**Calculated values of maximum zone-centre phonon frequency without LO shift, Young's modulus and density for a set of crystals of four elements**

We ran PET-MAD-S 1.6 calculations in UPET for 16 crystals of four elements, and the table shows the resulting maximum zone-centre phonon frequency without LO shift, Young's modulus and density.

```json
[
  {"crystal": "Hf2Ti3NbN6", "structure": "C2/m", "max. phonon at Γ, no LO shift (cm⁻¹)": 600.47, "Young's modulus (GPa)": 341.8, "density (g/cm³)": 8.9},
  {"crystal": "TiWPC", "structure": "P-6m2", "max. phonon at Γ, no LO shift (cm⁻¹)": 593.11, "Young's modulus (GPa)": 331.2, "density (g/cm³)": 9.2},
  {"crystal": "TaW2SiGe5", "structure": "Cm", "max. phonon at Γ, no LO shift (cm⁻¹)": 312.06, "Young's modulus (GPa)": 322.3, "density (g/cm³)": 11.5},
  {"crystal": "Nb2VCN2", "structure": "I4/mmm", "max. phonon at Γ, no LO shift (cm⁻¹)": 787.11, "Young's modulus (GPa)": 284.0, "density (g/cm³)": 7.3},
  {"crystal": "YScGa2N4", "structure": "R-3m", "max. phonon at Γ, no LO shift (cm⁻¹)": 673.60, "Young's modulus (GPa)": 270.9, "density (g/cm³)": 6.2},
  {"crystal": "Y3Sc2AlN6", "structure": "Cm", "max. phonon at Γ, no LO shift (cm⁻¹)": 649.99, "Young's modulus (GPa)": 263.2, "density (g/cm³)": 5.1},
  {"crystal": "Y2ScInN4", "structure": "C2/m", "max. phonon at Γ, no LO shift (cm⁻¹)": 576.57, "Young's modulus (GPa)": 259.8, "density (g/cm³)": 6.1},
  {"crystal": "LuYSe2F2", "structure": "R-3m", "max. phonon at Γ, no LO shift (cm⁻¹)": 438.21, "Young's modulus (GPa)": 90.0, "density (g/cm³)": 6.2},
  {"crystal": "AlGa3Sb2As2", "structure": "Cm", "max. phonon at Γ, no LO shift (cm⁻¹)": 354.82, "Young's modulus (GPa)": 82.1, "density (g/cm³)": 5.0},
  {"crystal": "GaTlAg2O4", "structure": "P-3m1", "max. phonon at Γ, no LO shift (cm⁻¹)": 634.45, "Young's modulus (GPa)": 71.5, "density (g/cm³)": 8.2},
  {"crystal": "AlIn3Sb3As", "structure": "Pmmm", "max. phonon at Γ, no LO shift (cm⁻¹)": 210.78, "Young's modulus (GPa)": 69.5, "density (g/cm³)": 6.6},
  {"crystal": "BaZnPdSb2", "structure": "P4/nmm", "max. phonon at Γ, no LO shift (cm⁻¹)": 170.80, "Young's modulus (GPa)": 65.7, "density (g/cm³)": 7.3},
  {"crystal": "Ga2In4Sb3As3", "structure": "Cm", "max. phonon at Γ, no LO shift (cm⁻¹)": 226.76, "Young's modulus (GPa)": 64.8, "density (g/cm³)": 5.6},
  {"crystal": "GaIn4Sb2As3", "structure": "R3m", "max. phonon at Γ, no LO shift (cm⁻¹)": 227.76, "Young's modulus (GPa)": 62.1, "density (g/cm³)": 5.5},
  {"crystal": "CaCdBiF", "structure": "P4/nmm", "max. phonon at Γ, no LO shift (cm⁻¹)": 221.55, "Young's modulus (GPa)": 53.1, "density (g/cm³)": 6.9},
  {"crystal": "KCuAgI3", "structure": "Pmm2", "max. phonon at Γ, no LO shift (cm⁻¹)": 136.98, "Young's modulus (GPa)": 19.9, "density (g/cm³)": 4.9}
]
```

As a rule of thumb for this set, the higher the maximum zone-centre phonon frequency without LO shift, the higher the Young's modulus, with some exceptions. An example that goes the other way: the maximum zone-centre phonon frequency without LO shift of GaTlAg2O4 (634.45 cm⁻¹) is higher than that of TaW2SiGe5 (312.06 cm⁻¹), and still GaTlAg2O4 has a lower Young's modulus, 71.5 GPa compared with 322.3 GPa.

If you sort by Young's modulus, Hf2Ti3NbN6 comes out on top with 341.8 GPa, while KCuAgI3 sits at the bottom with 19.9 GPa. If you split the table, the 5 crystals that contain nitrogen come to a mean Young's modulus of 283.9 GPa, compared with 112.0 GPa for the rest.